Table of band gap and mean nearest-neighbour distance for films with (11-20) faces

Below are 9 films with (11-20) faces with their band gap and mean nearest-neighbour distance. The values come from PBE calculations in VASP 6.6.1.

| crystal | crystal structure | film | band gap (eV) | mean nearest-neighbour distance (Å) |
|---|---|---|---|---|
| Al2BiAs(11-20) | R3m | 4.3 Å | 1.56 | 2.5095 |
| CaZn2As2(11-20) | P-3m1 | 8.4 Å | 0.90 | 2.5931 |
| BeTe(11-20) | wurtzite | 4.0 Å | 2.89 | 2.3596 |
| Zn5Se4S(11-20) | R3m | 4.0 Å | 2.48 | 2.3620 |
| AuPdSn2(11-20) | P-3m1 | 6.4 Å | 0.00 | 2.7298 |
| MgBeO2(11-20) | P3m1 | 9.1 Å | 3.48 | 1.6813 |
| Pt(11-20) | hcp | 4.1 Å | 0.00 | 2.6135 |
| Hg(11-20) | P6/mmm | 8.4 Å | 0.00 | 3.3120 |
| Al2Ag3Sn(11-20) | – | 9 Å, Sn at the surface | 0.00 | 2.7572 |

There is a general tendency for the band gap to decrease as the mean nearest-neighbour distance increases. The mean nearest-neighbour distance ranges from 1.6813 Å for MgBeO2(11-20) to 3.3120 Å for Hg(11-20).